The table lists change in volume per atom and substitution energy for 8 point defects in crystals that contain copper, calculated with PET-OMat-S in UPET.

```json
[
  {"crystal": "Cu2Sb", "crystal structure": "P4/nmm", "defect": "Ge-doped, cell of 24 atoms", "change in volume (%)": -1.778, "substitution energy (eV)": 0.2},
  {"crystal": "Al2Cu", "crystal structure": "P-3m1", "defect": "Fe-doped, cell of 27 atoms", "change in volume (%)": -0.949, "substitution energy (eV)": 0.1},
  {"crystal": "Al4Cu3", "crystal structure": "C2/m", "defect": "Ga-doped, cell of 35 atoms", "change in volume (%)": 0.211, "substitution energy (eV)": 0.2},
  {"crystal": "Zr2Cu", "crystal structure": "I4/mmm", "defect": "Zn-doped, cell of 27 atoms", "change in volume (%)": 0.618, "substitution energy (eV)": -0.1},
  {"crystal": "CuAu", "crystal structure": "P4/mmm", "defect": "Mn-doped, cell of 32 atoms", "change in volume (%)": 0.646, "substitution energy (eV)": 0.0},
  {"crystal": "Cu2ZnSnSe4", "crystal structure": "I-4", "defect": "Cr-doped, cell of 32 atoms", "change in volume (%)": 1.431, "substitution energy (eV)": 0.6},
  {"crystal": "CdCu2SnTe4", "crystal structure": "I-42m", "defect": "Mg-doped, cell of 32 atoms", "change in volume (%)": 2.310, "substitution energy (eV)": -1.1},
  {"crystal": "CuAgS", "crystal structure": "Pnma", "defect": "Cd-doped, cell of 24 atoms", "change in volume (%)": 3.807, "substitution energy (eV)": 0.3}
]
```

This table shows no consistent relation between the change in volume per atom and the substitution energy. The change in volume per atom is largest for Cd-doped CuAgS and smallest for Ge-doped Cu2Sb, at 3.807 % and -1.778 %. For each defect: neutral charge, atoms added or removed via the pure elements.